**A look at formation energy and net spin moment per atom across crystals of space group P-6m2 that contain sulfur**

We calculated formation energy and net spin moment per atom for 10 crystals of space group P-6m2 that contain sulfur with PBEsol, using VASP, and put the results in the table below. Just to be clear, the mean atomic mass comes from the formula, not from the calculations.

```
crystal    formation energy (eV/atom)  net moment per atom (μB)  mean atomic mass (u)
VIn2CS                         0.2155                      0.11                  64.9
Sc2MnSO3                      -2.3840                      0.67                  32.1
FeSbTe2S2                     -0.0200                      0.22                  82.8
Sc2FeSO3                      -2.2895                      0.54                  32.3
V2Te2S                        -0.4307                      0.24                  77.8
Na2VCS                         0.1475                      0.25                  28.2
VTl2CS                         0.2954                      0.17                 100.8
Rb2VCS                         0.2880                      0.31                  53.2
MnZnS2                        -0.4780                      1.23                  46.1
GaIn2FeS6                     -0.4517                      0.26                  54.8
```

- Crystals with a larger net spin moment per atom mostly have a lower formation energy.
- It doesn't hold for Rb2VCS compared with FeSbTe2S2. Its net spin moment per atom is larger (0.31 μB against 0.22 μB), yet its formation energy, at 0.2880 eV/atom, is higher than that of FeSbTe2S2, at -0.0200 eV/atom.
- Of all the crystals listed, MnZnS2 comes out with the largest net spin moment per atom, 1.23 μB, while VIn2CS has the smallest, 0.11 μB.

Keep in mind that some of these crystals exist only on paper, and calculations of this kind can't say whether every one of them can be made.